# Minimum optical phonon frequency, longitudinal speed of sound and density of crystals that contain platinum

For each of 13 crystals that contain platinum, the table gives the minimum optical phonon frequency, longitudinal speed of sound and density as calculated with MACE-MPA-0 in MACE.

| crystal | structure | min. optical phonon at Γ (cm⁻¹) | longitudinal speed of sound (km/s) | density (g/cm³) |
|---|---|---|---|---|
| Pt3P2Se2 | I2_13 | 46.0 | 3.42 | 8.3 |
| NiAu2Pt | P2/m | 19.7 | 3.66 | 17.1 |
| Pt5RuSiGe2 | Pm | 31.8 | 3.81 | 15.1 |
| LiInPt2 | P4/mmm | 84.2 | 3.85 | 13.3 |
| PaPt3 | P6_3/mmc | 68.4 | 3.99 | 18.6 |
| AlInPt6 | P4/mmm | 66.9 | 4.12 | 17.1 |
| Fe5Pt2Os | Cmmm | 72.7 | 4.71 | 13.5 |
| TiPt7Si8 | Pm | 38.1 | 4.86 | 11.2 |
| CoPt2Si6 | Immm | 63.6 | 5.03 | 7.5 |
| Fe3CoNiPt | P4mm | 78.2 | 5.14 | 10.6 |
| Nb2Co3Pt3 | P-4m2 | 95.8 | 5.43 | 13.8 |
| Fe7Pt | Cmmm | 106.2 | 5.62 | 9.7 |
| NiPtMo | Imm2 | 124.8 | 5.67 | 13.8 |

NiPtMo has the highest longitudinal speed of sound (5.67 km/s), while Pt3P2Se2 has the lowest longitudinal speed of sound (3.42 km/s). On the whole, the minimum optical phonon frequency rises with the longitudinal speed of sound. CoPt2Si6 and LiInPt2 run against this: CoPt2Si6 has the higher longitudinal speed of sound (5.03 km/s against 3.85 km/s), yet its minimum optical phonon frequency is lower, 63.6 cm⁻¹ against 84.2 cm⁻¹. Another exception is TiPt7Si8. Although it has a higher longitudinal speed of sound than PaPt3 (4.86 km/s compared with 3.99 km/s), its minimum optical phonon frequency of 38.1 cm⁻¹ is lower than the 68.4 cm⁻¹ found for PaPt3. The longitudinal speed of sound is almost equal for Pt5RuSiGe2 and LiInPt2, at 3.81 km/s and 3.85 km/s, yet their minimum optical phonon frequency differs clearly, 31.8 cm⁻¹ against 84.2 cm⁻¹. The mean longitudinal speed of sound is 5.20 km/s over the 3 crystals that contain cobalt and 4.37 km/s over the remainder.